Table of mean nearest-neighbour distance, formation energy, band gap and effective hole mass for crystals that contain lead

The table below lists the mean nearest-neighbour distance, formation energy, band gap and effective hole mass of 14 crystals that contain lead, all of which I calculated with PBE in VASP. Band gaps calculated with PBE are usually smaller than measured ones.

```json
[
  {"crystal": "PbZrO3", "structure": "I4/m", "mean nearest-neighbour distance (Å)": 2.0414, "formation energy (eV/atom)": -2.47, "band gap (eV)": 2.456, "hole mass (mₑ)": 1.2},
  {"crystal": "Ba3Nb2PbO9", "structure": "P-3m1", "mean nearest-neighbour distance (Å)": 2.1873, "formation energy (eV/atom)": -2.64, "band gap (eV)": 2.356, "hole mass (mₑ)": 0.6},
  {"crystal": "ZrHfTiPb3O9", "structure": "Cm", "mean nearest-neighbour distance (Å)": 2.0830, "formation energy (eV/atom)": -2.46, "band gap (eV)": 2.787, "hole mass (mₑ)": 0.8},
  {"crystal": "TiPb3F10", "structure": "Pmmm", "mean nearest-neighbour distance (Å)": 2.2984, "formation energy (eV/atom)": -2.58, "band gap (eV)": 1.982, "hole mass (mₑ)": 1.6},
  {"crystal": "TiPbSO2", "structure": "Amm2", "mean nearest-neighbour distance (Å)": 2.1308, "formation energy (eV/atom)": -1.77, "band gap (eV)": 1.276, "hole mass (mₑ)": 0.3},
  {"crystal": "SiPbO4", "structure": "I4_1md", "mean nearest-neighbour distance (Å)": 1.8306, "formation energy (eV/atom)": -1.52, "band gap (eV)": 0.396, "hole mass (mₑ)": 1.8},
  {"crystal": "MgZnPb2Te4", "structure": "Cm", "mean nearest-neighbour distance (Å)": 2.8249, "formation energy (eV/atom)": -0.48, "band gap (eV)": 1.113, "hole mass (mₑ)": 0.7},
  {"crystal": "SiGe2PbO8", "structure": "P3", "mean nearest-neighbour distance (Å)": 1.7253, "formation energy (eV/atom)": -1.59, "band gap (eV)": 1.684, "hole mass (mₑ)": 3.3},
  {"crystal": "CaHf2PbO6", "structure": "I-42m", "mean nearest-neighbour distance (Å)": 2.1819, "formation energy (eV/atom)": -2.97, "band gap (eV)": 3.400, "hole mass (mₑ)": 1.4},
  {"crystal": "PbSe", "structure": "rock salt", "mean nearest-neighbour distance (Å)": 3.1091, "formation energy (eV/atom)": -0.57, "band gap (eV)": 0.438, "hole mass (mₑ)": 0.1},
  {"crystal": "Rb4PbCl6", "structure": "R-3c", "mean nearest-neighbour distance (Å)": 3.0878, "formation energy (eV/atom)": -1.78, "band gap (eV)": 4.362, "hole mass (mₑ)": 3.3},
  {"crystal": "HgPb3Se2S2", "structure": "Cm", "mean nearest-neighbour distance (Å)": 2.7651, "formation energy (eV/atom)": -0.37, "band gap (eV)": 0.485, "hole mass (mₑ)": 0.5},
  {"crystal": "SrHgPbSe3", "structure": "P-6", "mean nearest-neighbour distance (Å)": 2.9170, "formation energy (eV/atom)": -0.53, "band gap (eV)": 0.688, "hole mass (mₑ)": 0.7},
  {"crystal": "La2SnPbO6", "structure": "R-3", "mean nearest-neighbour distance (Å)": 2.2069, "formation energy (eV/atom)": -2.39, "band gap (eV)": 2.591, "hole mass (mₑ)": 2.0}
]
```

No crystal here exceeds the band gap of Rb4PbCl6, which is 4.362 eV, and none falls below that of SiPbO4, which is 0.396 eV. A larger band gap mostly goes with a lower formation energy in this table. Rb4PbCl6 has a larger band gap than Ba3Nb2PbO9 (4.362 eV against 2.356 eV), yet its formation energy is higher: −1.78 eV/atom against −2.64 eV/atom. A mean band gap of 0.537 eV for the 3 crystals that contain selenium stands against a mean of 2.218 eV for all others.